The table below lists the Young's modulus, minimum direct gap and Debye temperature of 14 crystals of two elements, as calculated with PBE+D3 in CP2K 2026.2.

| crystal | Young's modulus (GPa) | minimum direct gap (eV) | elastic Debye temperature (K) |
|---|---|---|---|
| CuBr (zinc blende) | 32.1 | 0.29 | 176 |
| CdTe (zinc blende) | 34.4 | 0.65 | 153 |
| ZnO (P4_2/mnm) | 79.5 | 0.77 | 335 |
| Ag2S (Pn-3m) | 2.4 | 1.52 | 45 |
| CdS (rock salt) | 101.4 | 1.71 | 314 |
| AgI (rock salt) | 32.9 | 2.38 | 146 |
| GaN (rock salt) | 365.6 | 2.47 | 706 |
| AgBr (rock salt) | 26.3 | 2.57 | 141 |
| AgCl (rock salt) | 24.5 | 2.94 | 152 |
| BAs (zinc blende) | 288.7 | 3.31 | 676 |
| MgO (rock salt) | 299.9 | 4.68 | 935 |
| RbCl (rock salt) | 18.2 | 4.74 | 163 |
| NaCl (rock salt) | 37.8 | 4.99 | 312 |
| KCl (rock salt) | 22.9 | 5.01 | 227 |

The Young's modulus ranges from 2.4 GPa for Ag2S to 365.6 GPa for GaN. A higher Young's modulus is usually accompanied by a higher Debye temperature in this table. Not every pair follows the trend. AgI, whose Young's modulus is higher than that of KCl (32.9 GPa versus 22.9 GPa), has a Debye temperature of 146 K, which is lower than the 227 K found for KCl. A further counterexample is provided by AgBr and RbCl. Although the Young's modulus of AgBr is higher (26.3 GPa against 18.2 GPa), its Debye temperature is lower, at 141 K as opposed to 163 K for RbCl.